Calculated densities of states near the Fermi level of crystals that contain carbon

This brief covers 8 crystals that contain carbon. Their densities of states near the Fermi level, as listed in the table, were calculated with TM in VASP. The geometries were not optimised in these runs but taken from relaxations performed with r2SCAN. Unlike the other columns, the mean atomic mass is determined by the formula alone.

```
crystal          mean atomic mass (u)  DOS within 0.2 eV of the Fermi level (states/eV per atom)
HfV2SiC4 (P3m1)                  44.6                                                       0.59
V3Al2WC2 (P3m1)                  51.8                                                       0.55
Ti4CN3 (Cmmm)                    30.7                                                       0.37
V3CN2 (Amm2)                     32.1                                                       0.28
Hf4C3O (R-3m)                    95.7                                                       0.28
Nb3CN2 (Amm2)                    53.1                                                       0.25
Sn4C3O (R-3m)                    65.9                                                       0.23
Ta3CN2 (Amm2)                    97.1                                                       0.22
```

Among the crystals listed, HfV2SiC4 has the highest density of states near the Fermi level (0.59 states/eV per atom) and Ta3CN2 the lowest (0.22 states/eV per atom). A higher density of states near the Fermi level is, for the most part, accompanied by a lower mean atomic mass. HfV2SiC4 and Ti4CN3 run against this tendency. The density of states near the Fermi level of HfV2SiC4 is higher (0.59 states/eV per atom against 0.37 states/eV per atom), yet its mean atomic mass is higher (44.6 u against 30.7 u). Of the crystals listed, 3 contain vanadium. Their mean density of states near the Fermi level is 0.47 states/eV per atom, while that of the others is 0.27 states/eV per atom. In the series V3CN2 0.28 states/eV per atom, Nb3CN2 0.25 states/eV per atom, Ta3CN2 0.22 states/eV per atom, where one element moves down its group, the density of states near the Fermi level falls at each step.